**Density and formation energy for a set of crystals of space group I4/mmm**

We calculated the density and formation energy of 9 crystals of space group I4/mmm with MACE-MPA-0, using MACE 0.3.16, and collected the results in the table below. We list the mean atomic mass for reference. It is taken from the formula rather than computed.

```
crystal        mean atomic mass (u)  density (g/cm³)  formation energy (eV/atom)
WMo4                         113.53             11.7                      0.3270
Al3Ni                         34.91              4.2                     -0.2203
AlAu2                        140.31             13.8                     -0.3116
Ca2ZnBN3                      28.34              3.4                     -0.7439
CsTi2P2                       58.12              3.7                     -0.8045
Zr2CrN3                       46.08              6.7                     -1.2686
Cs2InCuBr6                    92.36              4.3                     -1.2791
Sr3Ru2O7                      48.08              5.9                     -2.0913
Ba4HfTi2SnO12                 56.71              6.8                     -3.0672
```

Looking at the density, AlAu2 comes out on top with 13.8 g/cm³, and Ca2ZnBN3 comes last with 3.4 g/cm³. On the whole, the density goes up with the mean atomic mass: where the mean atomic mass is higher, the density is mostly higher too. For CsTi2P2 against Zr2CrN3 it works the other way: the higher mean atomic mass belongs to CsTi2P2 (58.12 u against 46.08 u), but the density of CsTi2P2 is lower (3.7 g/cm³ against 6.7 g/cm³). CsTi2P2 has the heavier atoms but still the lower density, since they are spread over 26.0 Å³ per atom, compared with 11.4 Å³ in Zr2CrN3.